Computed band gaps for crystals that contain lithium

This table gives calculated band gaps for 9 crystals that contain lithium. The calculations used HSE06@PBE and were run in GPAW 26.7.0. The structures come from an earlier relaxation with PBE. Unlike the other columns, the mean atomic mass needs no calculation. The formula gives it.

\begin{tabular}{lrr}
\hline
crystal & mean atomic mass (u) & band gap (eV) \\
\hline
Li6TaNbO16 (C2) & 23.8 & 4.564 \\
Li4BrCl3 (Cmmm) & 26.8 & 6.565 \\
Li6CdCl8 (Fm-3m) & 29.2 & 5.512 \\
LiNbO3 (Pnma) & 29.6 & 4.150 \\
K4Li2AsP (Amm2) & 34.5 & 1.383 \\
Li3SI (R3) & 36.0 & 4.492 \\
Li2TaNbO6 (Pmm2) & 38.4 & 3.847 \\
Li2ZnCdP2 (R3m) & 42.3 & 1.617 \\
KLiAu2S2 (Amm2) & 84.0 & 2.740 \\
\hline
\end{tabular}

Crystals with a larger band gap tend to have a lower mean atomic mass. Compare Li2TaNbO6 and K4Li2AsP. The band gap is 3.847 eV for Li2TaNbO6 and 1.383 eV for K4Li2AsP, so Li2TaNbO6 has the larger band gap. Still, its mean atomic mass of 38.4 u is higher than the 34.5 u of K4Li2AsP. The largest band gap belongs to Li4BrCl3 (6.565 eV), the smallest band gap to K4Li2AsP (1.383 eV).